**Crystals of space group Pmmm: mean nearest-neighbour distance and Fermi velocity**

The table below lists the mean nearest-neighbour distance and Fermi velocity of 16 crystals of space group Pmmm, all calculated with PBE in SIESTA.

```
crystal   mean nearest-neighbour distance (Å)  mean Fermi velocity (×10⁵ m/s)
CoNiIrW                                 2.603                           2.475
FeNi2Pt                                 2.531                           2.686
TaCoNiIr                                2.632                           2.755
NbCoNiIr                                2.632                           2.857
TiCoNiIr                                2.612                           2.859
CaPdSO                                  2.312                           2.938
NiCuRu2                                 2.569                           3.174
MnNiPdPt                                2.682                           3.325
CoIr3                                   2.638                           3.988
Ta2AlIr                                 2.771                           4.054
ZrTiSi2                                 2.711                           4.314
TiTaW2                                  2.774                           4.388
TiPtSi2                                 2.624                           4.513
NbPtSi2                                 2.686                           4.884
TaW2Mo                                  2.772                           7.427
AlInBi2                                 3.093                           9.773
```

Of all entries, AlInBi2 has the highest Fermi velocity at 9.773 ×10⁵ m/s, and CoNiIrW has the lowest Fermi velocity at 2.475 ×10⁵ m/s. There is a general tendency for the mean nearest-neighbour distance to be larger in crystals whose Fermi velocity is higher. Counterexample: NiCuRu2, Fermi velocity 3.174 ×10⁵ m/s, mean nearest-neighbour distance 2.569 Å, against TaCoNiIr, Fermi velocity 2.755 ×10⁵ m/s, mean nearest-neighbour distance 2.632 Å. The Fermi velocity is higher for NiCuRu2, the mean nearest-neighbour distance smaller.